Band gaps of crystals of space group Amm2

For 14 crystals of space group Amm2, the band gaps were calculated with vdW-DF using SIESTA 5.4.2 and are given below. Prior to these calculations, the structures were relaxed with PBE. The mean atomic mass follows from the composition and is therefore not a calculated result.

```
crystal     mean atomic mass (u)  band gap (eV)
Co5Ir                       81.1            0.0
Sr2ZrSnO6                   48.1            2.3
PbZrO3                      69.3            2.8
Ge5C3                       49.9            0.0
Sr2ZrHfO6                   54.1            3.6
TaPb2SbO6                   81.3            1.5
Fe2Co2NiPt                  80.6            0.0
Sr2ZrPbO6                   57.0            0.6
LaTaPb2O6                   83.0            2.7
TaPb2BiO6                   90.0            2.0
V2PBr                       53.2            0.0
ScTaPb2O6                   73.6            3.0
Sr2ZrTiO6                   41.0            2.9
TiWO5                       44.5            0.0
```

Nearly equal mean atomic mass (81.1 u for Co5Ir, 81.3 u for TaPb2SbO6) does not imply similar band gap here, as the values of 0.0 eV and 1.5 eV show. No consistent connection is found here between mean atomic mass and band gap. A mean band gap of 2.1 eV is found for the 10 crystals that contain oxygen. The others average 0.0 eV.